Using PBE+D3(BJ) as implemented in PySCF, we computed the band gaps of 8 crystals that contain tin. The table below summarizes these values. The mean atomic mass listed here is fixed by the formula and is therefore not an outcome of the calculations.

```
crystal,structure,band gap (eV),mean atomic mass (u)
SnSe2,CdI2 type,0.3,92.2
Sn2Se3S,P-3m1,0.5,84.4
Sn4Se5S3,Pm,0.5,80.5
GeSnSe3S,Pm,0.0,76.7
SnSeS,C2/m,0.7,76.6
Sn4Se3S5,P3m1,0.8,72.7
SnO,Pmn2_1,1.2,67.4
SnS2,P6_3mc,1.0,60.9
```

- Among these crystals, SnO has the largest band gap at 1.2 eV, while GeSnSe3S has the smallest at 0.0 eV.
- Crystals with a larger band gap tend to have a lower mean atomic mass.
- The trend does not hold for Sn2Se3S and GeSnSe3S. Although the band gap of Sn2Se3S, 0.5 eV, is larger than that of GeSnSe3S, 0.0 eV, its mean atomic mass is higher, at 84.4 u against 76.7 u.